Listed below are 7 barium-doped crystals that contain oxygen. Their distance to the site's neighbours and substitution energy were calculated in UPET with PET-OMat-S+D3(BJ).

```
crystal    crystal structure                                                              defect  mean distance to neighbours (Å)  substitution energy (eV)
SrBe3O4                P-62c                                          Ba-doped, cell of 48 atoms                           2.9101                     0.414
KLiTaNbO6                 R3                                          Ba-doped, cell of 40 atoms                           2.8363                    -1.877
K2CaC2O6                R-3m                                          Ba-doped, cell of 44 atoms                           2.8215                    -1.201
Sr2ZrSnO6               I4/m                                          Ba-doped, cell of 30 atoms                           2.8127                     0.253
PbTiO3                  P4mm                                          Ba-doped, cell of 30 atoms                           2.7787                    -3.975
K3GaO3                  C2/m                                          Ba-doped, cell of 28 atoms                           2.7495                    -0.337
LuYO3                   P3m1  Ba-doped, +1% biaxial strain in the (0001) plane, cell of 30 atoms                           2.5270                     5.200
```

Distance to the site's neighbours is largest for Ba-doped SrBe3O4 (2.9101 Å) and smallest for Ba-doped LuYO3 (2.5270 Å). Here, knowing substitution energy says little about distance to the site's neighbours.

Defect energies are for neutral defects, with atoms exchanged with the pure elements.